Computed change in volume per atom, distance to the site's neighbours and substitution energy, niobium-doped crystals

The data set covers 7 niobium-doped crystals. Their change in volume per atom, distance to the site's neighbours and substitution energy are computed values, from MACE-MPA-0 calculations run in MACE.

| crystal | crystal structure | defect | change in volume (%) | mean distance to neighbours (Å) | substitution energy (eV) |
|---|---|---|---|---|---|
| HfTi2N3 | I4/mmm | Nb-doped, cell of 30 atoms | −0.7 | 2.202 | 1.680 |
| LuTaO4 | P2/c | Nb-doped, cell of 24 atoms | 0.1 | 2.042 | 1.074 |
| Hf2TiCN2 | P-3m1 | Nb-doped, cell of 24 atoms | −0.8 | 2.267 | 1.351 |
| Ti2Cu | I4/mmm | Nb-doped, cell of 27 atoms | 0.3 | 2.835 | 0.357 |
| HfCr3N4 | Pm-3m | Nb-doped, cell of 32 atoms | 0.6 | 2.198 | −1.118 |
| Co | fcc | Nb-doped, cell of 27 atoms | 2.5 | 2.563 | 0.386 |
| Hf2CO | R-3m | Nb-doped, cell of 28 atoms | −0.4 | 2.331 | 1.305 |

At 1.680 eV, the substitution energy of Nb-doped HfTi2N3 is the highest in the table, whereas that of Nb-doped HfCr3N4, at −1.118 eV, is the lowest. There is a broad tendency for a higher substitution energy to go with a smaller change in volume per atom. The trend does not hold for Nb-doped HfTi2N3 and Nb-doped Hf2TiCN2. Although Nb-doped HfTi2N3 has the higher substitution energy of the two (1.680 eV versus 1.351 eV), its change in volume per atom of −0.7 % is larger than that of Nb-doped Hf2TiCN2 (−0.8 %).

All defects are neutral, and their energies refer to atoms exchanged with the pure elements.